The band gap, refractive index and minimum optical phonon frequency given below for 11 crystals of four elements were obtained from r2SCAN+D3(BJ) calculations performed with the unnamed code.

\begin{tabular}{lrrrr}
\hline
crystal & structure & band gap (eV) & long-wavelength refractive index & min. optical phonon at Γ (cm⁻¹) \\
\hline
LuYAl2O6 & Imm2 & 5.14 & 2.0 & 83 \\
LaYAl2O6 & R32 & 5.06 & 2.0 & -83 \\
Ca2SiGeN4 & I-4 & 4.39 & 2.2 & 154 \\
La2MgTiO6 & R-3 & 3.71 & 2.2 & -27 \\
Ba2LaNbO6 & C2/m & 3.61 & 2.1 & 65 \\
SrPtTeO6 & P312 & 2.74 & 2.0 & 131 \\
Zn2AlCuS4 & I-42m & 2.29 & 2.4 & 87 \\
SrBiAsO6 & P312 & 2.25 & 2.0 & 108 \\
CuCSN & P6\_3mc & 2.10 & 2.2 & 24 \\
ZnAg2SiS4 & Pmn2\_1 & 1.91 & 2.4 & 34 \\
Zn4CdSe4S & Imm2 & 1.71 & 2.5 & 43 \\
\hline
\end{tabular}

The data do not reveal any clear connection between the minimum optical phonon frequency and the refractive index. Taking the 3 entries that contain lanthanum separately, we obtain a mean minimum optical phonon frequency of -15 cm⁻¹, against 83 cm⁻¹ for the rest of the table. The minimum optical phonon frequency ranges from -83 cm⁻¹ for LaYAl2O6 to 154 cm⁻¹ for Ca2SiGeN4. Any negative phonon frequency in the table should be read as an imaginary one, indicating that the structure is not stable as given.